The table lists the density, band gap, minimum optical phonon frequency and bulk modulus of 10 crystals that contain boron, which we calculate with PBEsol in VASP.

| crystal | structure | density (g/cm³) | band gap (eV) | min. optical phonon at Γ (cm⁻¹) | bulk modulus (GPa) |
|---|---|---|---|---|---|
| ScB3N4 | P-43m | 3.6 | 2.776 | 316.84 | 271.66 |
| CoNiB2 | Amm2 | 7.5 | 0.000 | 242.43 | 303.30 |
| MgAl3B8 | Pmmm | 3.1 | 0.000 | 224.47 | 186.65 |
| MgSnB2O6 | R-3 | 4.5 | 3.838 | 206.78 | 147.06 |
| Ni2B | I4/mcm | 8.4 | 0.000 | 157.96 | 278.43 |
| W2SiB | P-6m2 | 13.1 | 0.000 | 149.05 | 269.44 |
| AlGaB2P4 | P-42m | 3.2 | 0.608 | 146.25 | 116.03 |
| In2BSb3 | P-3m1 | 7.2 | 0.000 | 14.85 | 48.18 |
| ScGaInBN4 | P2/m | 4.8 | 1.336 | -92.45 | 113.72 |
| BP | NiAs type | 3.4 | 0.000 | -369.97 | 166.63 |

Crystals with a higher minimum optical phonon frequency mostly have a higher bulk modulus as well. MgAl3B8 departs from this tendency. Its minimum optical phonon frequency is higher than that of Ni2B (224.47 cm⁻¹ against 157.96 cm⁻¹), but its bulk modulus is lower (186.65 GPa against 278.43 GPa).

Another exception concerns MgSnB2O6 and W2SiB. The minimum optical phonon frequency of MgSnB2O6 reaches 206.78 cm⁻¹, while that of W2SiB is 149.05 cm⁻¹, but the bulk modulus of MgSnB2O6 is lower at 147.06 GPa compared with 269.44 GPa for W2SiB. The minimum optical phonon frequency is highest for ScB3N4, at 316.84 cm⁻¹, and lowest for BP, at -369.97 cm⁻¹. Close values of the minimum optical phonon frequency (149.05 cm⁻¹ for W2SiB, 146.25 cm⁻¹ for AlGaB2P4) do not bring close values of the bulk modulus, which are 269.44 GPa and 116.03 GPa. A negative value in the frequency column marks an imaginary mode. Where such a mode appears, the structure does not remain stable in this form.